## Density and mean nearest-neighbour distance across crystals of space group P-62m

For 16 crystals of space group P-62m we calculated the density and mean nearest-neighbour distance with r2SCAN in GPAW, and the table collects those values. The mean atomic mass is set by the formula alone, and the calculations don't enter into it.

\begin{tabular}{lrrr}
\hline
crystal & density (g/cm³) & mean nearest-neighbour distance (Å) & mean atomic mass (u) \\
\hline
CaAgAs & 5.749 & 2.83 & 74.29 \\
NaS & 2.050 & 2.51 & 27.52 \\
Y3CF5 & 4.784 & 2.27 & 41.52 \\
ZrO & 6.946 & 2.18 & 53.61 \\
V3Au2TeS6 & 6.839 & 2.38 & 72.23 \\
Ta3Nb2WC6 & 12.035 & 2.24 & 82.05 \\
Y3CCl5 & 3.579 & 2.69 & 50.66 \\
Ge & 6.455 & 2.86 & 72.63 \\
Cu2Ge & 7.928 & 2.45 & 66.57 \\
YAlNi & 5.360 & 2.68 & 58.19 \\
Nb2VN3 & 7.627 & 2.16 & 46.46 \\
V10Si3Ge3 & 6.207 & 2.45 & 50.72 \\
Ca3Ag3As2P & 5.495 & 2.81 & 69.41 \\
Al & 2.749 & 2.75 & 26.98 \\
Ti3Pt3Si2Ge & 10.403 & 2.51 & 95.29 \\
Pd3Pt3Si2Ge & 12.817 & 2.45 & 114.81 \\
\hline
\end{tabular}

There's a tendency here. Where the density is higher, the mean atomic mass is usually higher as well. Against the trend, Nb2VN3 has a higher density than Ca3Ag3As2P, 7.627 g/cm³ against 5.495 g/cm³, and a mean atomic mass that is lower, 46.46 u against 69.41 u. For Ca3Ag3As2P, the atoms are heavier than for Nb2VN3, yet the density is lower. Since density is mean atomic mass over volume per atom, the larger volume per atom of Ca3Ag3As2P (20.97 Å³ compared with 10.12 Å³) accounts for this. The 3 crystals that contain silicon have a mean density of 9.809 g/cm³, and the rest have one of 5.969 g/cm³. The density spans from 2.050 g/cm³ for NaS up to 12.817 g/cm³ for Pd3Pt3Si2Ge.